We calculated the band gaps of 9 crystals that contain calcium with PBE+D3(BJ) in GPAW. The results are collected in the table below. The mean atomic mass follows from the chemical formula alone, so it is not a calculated result.

\begin{tabular}{lrr}
\hline
crystal & band gap (eV) & mean atomic mass (u) \\
\hline
Ca2FeClO3 (P4/nmm) & 0.00 & 31 \\
Ca2ZnAs2 (I4/mmm) & 0.17 & 59 \\
CaB2I8 (P-3m1) & 1.31 & 98 \\
Ca4PI5 (I4/mmm) & 2.00 & 83 \\
CaCdH4O4 (P2/m) & 2.68 & 22 \\
CaZnBr4 (C2/m) & 2.98 & 71 \\
CaCdH2F2 (Cmmm) & 3.07 & 32 \\
Ca2Li2Mg2O5 (P-3m1) & 4.07 & 20 \\
CaBr2 (Pnnm) & 4.49 & 67 \\
\hline
\end{tabular}

For these crystals, the mean atomic mass and the band gap are not related in any obvious way. Of all crystals in the table, CaBr2 has the largest band gap and Ca2FeClO3 the smallest.